## Crystals that contain lithium compared by maximum zone-centre phonon frequency without LO shift, minimum direct gap and minimum optical phonon frequency

For 8 crystals that contain lithium we calculated the maximum zone-centre phonon frequency without LO shift, minimum direct gap and minimum optical phonon frequency with vdW-DF-cx, using SIESTA. The results are collected in the table below. Note for newcomers: the mean atomic mass column comes from the chemical formula, not from the calculations.

```
crystal,"max. phonon at Γ, no LO shift (cm⁻¹)",minimum direct gap (eV),min. optical phonon at Γ (cm⁻¹),mean atomic mass (u)
LiCoO2 (R-3m),578,0.9,279,24.5
LiF (wurtzite),508,7.4,158,13.0
LiTaO3 (R-3),777,4.4,121,47.2
LiSbTe2 (P-3m1),280,0.8,68,96.0
LiCl (wurtzite),357,5.9,66,21.2
LiAsBr4 (C2/m),313,2.0,55,66.9
LiBr (wurtzite),344,5.0,42,43.4
LiI (wurtzite),303,4.5,25,66.9
```

- Of the crystals listed, LiTaO3 has the highest maximum zone-centre phonon frequency without LO shift (777 cm⁻¹) and LiSbTe2 has the lowest maximum zone-centre phonon frequency without LO shift (280 cm⁻¹).
- The table shows an inverse tendency between mean atomic mass and maximum zone-centre phonon frequency without LO shift. A higher mean atomic mass mostly comes with a lower maximum zone-centre phonon frequency without LO shift.
- LiTaO3 and LiCl go against this tendency. The mean atomic mass of LiTaO3 (47.2 u) is higher than that of LiCl (21.2 u), yet its maximum zone-centre phonon frequency without LO shift (777 cm⁻¹) is higher than the maximum zone-centre phonon frequency without LO shift of LiCl (357 cm⁻¹).
- A clean group trend appears in LiF 508 cm⁻¹, LiCl 357 cm⁻¹, LiBr 344 cm⁻¹, LiI 303 cm⁻¹: as one element moves down its group, the maximum zone-centre phonon frequency without LO shift falls step by step.